Calculations with PBEsol in GPAW gave the minimum direct gaps of 9 crystals that contain beryllium, which are listed in the table. The crystal structures had been relaxed with r2SCAN before these calculations. The mean atomic mass was worked out from the formula and was not part of the computed results.

| crystal | minimum direct gap (eV) | mean atomic mass (u) |
|---|---|---|
| ZnBeTe2 (P3m1) | 1.9 | 82.40 |
| BeCd2Se3 (P3m1) | 0.8 | 78.46 |
| Zn2BeTeS2 (Imm2) | 1.5 | 55.25 |
| Zn2BeSe2S (P3m1) | 1.8 | 54.96 |
| Zn3BeS4 (P3m1) | 2.5 | 41.67 |
| MgBe2As2 (P-3m1) | 2.3 | 38.43 |
| BeS (zinc blende) | 5.5 | 20.54 |
| BeSO4 (I-4) | 7.4 | 17.51 |
| MgBe3O4 (I-42m) | 5.7 | 14.42 |

Where the mean atomic mass was higher, the minimum direct gap was mostly smaller. Not every pair followed it. ZnBeTe2 had a higher mean atomic mass than Zn2BeTeS2 (82.40 u against 55.25 u), but a minimum direct gap of 1.9 eV, which was larger than the 1.5 eV of Zn2BeTeS2. BeSO4 came out with the largest minimum direct gap (7.4 eV), while BeCd2Se3 had the smallest (0.8 eV).